PET-MAD-S 1.6 calculations performed in UPET provide the density and volume per atom of the 10 crystals of space group R3m collected here. Unlike the other columns, the mean atomic mass is determined by the formula alone and was not calculated.

<table>
<tr><th>crystal</th><th>density (g/cm³)</th><th>volume per atom (Å³)</th><th>mean atomic mass (u)</th></tr>
<tr><td>VWCO</td><td>10.7</td><td>10.19</td><td>65.7</td></tr>
<tr><td>CdPbSe2</td><td>5.9</td><td>33.75</td><td>119.4</td></tr>
<tr><td>AlIn3As2N2</td><td>5.7</td><td>20.14</td><td>68.7</td></tr>
<tr><td>Ga3In2Sb5</td><td>5.5</td><td>31.36</td><td>104.8</td></tr>
<tr><td>AlGa4As3N2</td><td>5.3</td><td>17.64</td><td>55.9</td></tr>
<tr><td>Al2Ga3Sb3As2</td><td>4.9</td><td>26.41</td><td>77.8</td></tr>
<tr><td>Si2Ge7Sn</td><td>4.8</td><td>23.49</td><td>68.3</td></tr>
<tr><td>CdSnP2</td><td>4.7</td><td>25.77</td><td>73.3</td></tr>
<tr><td>Al2AsN</td><td>3.7</td><td>15.86</td><td>35.7</td></tr>
<tr><td>Al5B2As5P2</td><td>3.6</td><td>19.63</td><td>42.4</td></tr>
</table>

With 33.75 Å³, CdPbSe2 has the largest volume per atom of all entries, whereas the volume per atom of VWCO, 10.19 Å³, is the smallest. Mean atomic mass and volume per atom are positively correlated in this set: crystals whose mean atomic mass is higher mostly have a larger volume per atom.

This does not apply to every pair. VWCO has a higher mean atomic mass than Al5B2As5P2 (65.7 u and 42.4 u) and nevertheless a smaller volume per atom (10.19 Å³ and 19.63 Å³). The 3 crystals that contain nitrogen have a mean volume per atom of 17.88 Å³, compared with 24.37 Å³ for the others.